# Results for crystals that contain arsenic: transverse speed of sound, density and shear modulus

Runs in UPET with PET-MAD-S 1.6 gave the transverse speed of sound, density and shear modulus of the 7 crystals that contain arsenic listed in the table.

| crystal | structure | transverse speed of sound (km/s) | density (g/cm³) | shear modulus (GPa) |
|---|---|---|---|---|
| GaInBiAs | R3m | 2.0 | 6.447 | 25.89 |
| Ag6AsPSe8 | Pm | 1.5 | 5.810 | 12.31 |
| In4As2PN | R3m | 2.3 | 5.605 | 28.11 |
| K4HgAs2 | R-3m | 1.5 | 3.155 | 6.70 |
| Ga5AsP3N | Cm | 3.4 | 4.737 | 55.86 |
| Al2GaAsP2 | I-4m2 | 3.7 | 3.402 | 45.46 |
| NaSr2AsI2 | P-6m2 | 1.5 | 4.104 | 9.46 |

Averaged over the 3 crystals that contain gallium, the transverse speed of sound was 3.0 km/s, against 1.7 km/s for the rest. The table showed a tendency for the transverse speed of sound to be higher in crystals whose shear modulus was higher. Ga5AsP3N and Al2GaAsP2 were one exception. Although Ga5AsP3N had the higher shear modulus (55.86 GPa, against 45.46 GPa for Al2GaAsP2), its transverse speed of sound of 3.4 km/s was lower than the 3.7 km/s of Al2GaAsP2.